## Computed lattice parameter a and band gap across crystals of space group R-3m

Here are calculated values for 7 crystals of space group R-3m, covering lattice parameter a and band gap, obtained with revPBE+D3(BJ) using GPAW 26.7.0.

```
crystal  a (Å)  band gap (eV)
K4CdP2    5.61           1.09
CsLuS2    3.96           2.10
RbLuS2    3.93           2.30
KLuS2     3.90           2.31
Cs2IF     4.76           3.84
Cs2BrF    4.68           4.60
Cs2ClF    4.62           5.23
```

Cs2ClF has the largest band gap in the table at 5.23 eV, while K4CdP2 has the smallest at 1.09 eV. The band gap does not follow the lattice parameter a in any clear way in this set.

Band gaps calculated with revPBE+D3(BJ) are usually smaller than the measured ones.